# Computed maximum atomic spin moments: crystals that contain nickel

The table lists the maximum atomic spin moments of 13 crystals that contain nickel, as calculated with PBEsol in FLEUR MaX-R8.1. The crystal structures had been relaxed with PBE before these calculations. Unlike the other columns, the mean atomic mass follows directly from the formula.

| crystal | structure | max. spin moment of an atom (μB) | mean atomic mass (u) |
|---|---|---|---|
| NiCu3Pt2Ir3 | P31m | 0.27 | 135.1 |
| Co4NiCu | Cm | 1.70 | 59.7 |
| Al4CoNi2Pt | I4/mmm | 0.72 | 59.9 |
| Fe2NiB3 | Cmcm | 0.74 | 33.8 |
| Fe3CoNi8 | P2/m | 2.89 | 58.0 |
| NiCu3PtIr | P3m1 | 0.58 | 106.1 |
| ZnNi2O4 | spinel | 0.78 | 35.3 |
| Ni2CuIr | Pmmm | 0.00 | 93.3 |
| Ni2AuPd | Pmm2 | 0.74 | 105.2 |
| Fe4Co3Ni | P4/mmm | 2.78 | 57.4 |
| MnFeNi2PdPt3 | Amm2 | 3.63 | 115.0 |
| NdNi2Ge2 | I4/mmm | 3.23 | 81.4 |
| NiF2 | rutile | 1.62 | 32.2 |

In this table, maximum atomic spin moment and mean atomic mass do not appear to be related in any clear way. Averaged over the 3 crystals that contain iridium, the maximum atomic spin moment is 0.28 μB. For the remaining crystals, the average is 1.88 μB. The maximum atomic spin moment of MnFeNi2PdPt3, 3.63 μB, is the largest value in the table. At the other end, 0.00 μB is obtained for Ni2CuIr.